## Point defects in crystals that contain magnesium: calculated substitution energy and maximum gap near the Fermi level

Listed below are substitution energy and maximum gap near the Fermi level for 16 point defects in crystals that contain magnesium. None of the values is measured, since all come from r2SCAN calculations in VASP.

```
crystal      crystal structure                      defect  substitution energy (eV)  max. gap near the Fermi level (eV)
MgGa2O4                   Imma  In-doped, cell of 56 atoms                       1.0                                 3.3
MgSc2S4                 spinel   Y-doped, cell of 28 atoms                      −0.4                                 2.0
MgTe                 NiAs type  Bi-doped, cell of 48 atoms                       2.6                                 1.0
Mg2Zn4Se3S3               P3m1  Cu-doped, cell of 36 atoms                       2.1                                 2.1
MgSnO3                     R-3  Cu-doped, cell of 40 atoms                       5.5                                 1.5
Mg3ZnO4                   P2/m  Al-doped, cell of 32 atoms                      −0.8                                 3.4
Mg3Nb6O11                P-3m1  Ta-doped, cell of 40 atoms                       0.0                                 0.4
MgVO3                     Cmcm  Fe-doped, cell of 40 atoms                       4.0                                 0.8
MgCN2                     R-3m  Se-doped, cell of 64 atoms                       5.5                                 3.3
SrMg2Sb2                 P-3m1  Cd-doped, cell of 30 atoms                       0.7                                 1.3
MgRh2O4                 spinel  Ir-doped, cell of 28 atoms                       1.1                                 1.2
Mg2InPN4                Pmn2_1  Hg-doped, cell of 64 atoms                       3.4                                 1.9
MgMoO4                    C2/m  Ag-doped, cell of 24 atoms                       6.9                                 2.5
Mg2Zn3S5                   R3m  Li-doped, cell of 40 atoms                       2.2                                 3.0
Mg2BeCd2Te5                R3m  As-doped, cell of 30 atoms                       1.8                                 1.9
La2MgGeO6                  R-3  Si-doped, cell of 40 atoms                      −3.1                                 4.8
```

Knowing the substitution energy of a crystal in this table says little about its maximum gap near the Fermi level. Ag-doped MgMoO4 shows the highest substitution energy in the table, with 6.9 eV. Si-doped La2MgGeO6 lies at the other end, with −3.1 eV. All defects considered here carry no charge. Atoms are exchanged with the pure elements in computing their energies.